**Volume per atom and Fermi velocity of crystals that contain copper**

The table below lists the volume per atom and Fermi velocity of 12 crystals that contain copper. All values were calculated with WC using SIESTA.

```
crystal   structure  volume per atom (Å³)  mean Fermi velocity (×10⁵ m/s)
CdCuS2         C2/m                  18.4                            5.13
CuAgPdBi      F-43m                  17.8                            7.99
Cu2AgSn     Heusler                  15.4                           12.61
HfCu2        I4/mmm                  14.5                            2.75
InCu3         P-3m1                  14.3                            8.90
HfZnCu2     Heusler                  14.0                            6.17
AlCu2Mo       F-43m                  13.3                            2.14
Cu3Ag        I4/mmm                  12.7                           11.30
AlCu2Ru       F-43m                  12.6                            5.20
GaCuO2          R3m                  12.0                            1.80
AlCu3        I4/mmm                  11.9                            9.82
CoCu3          Imm2                  11.1                            3.00
```

In this table the volume per atom and the Fermi velocity show no clear relation to each other.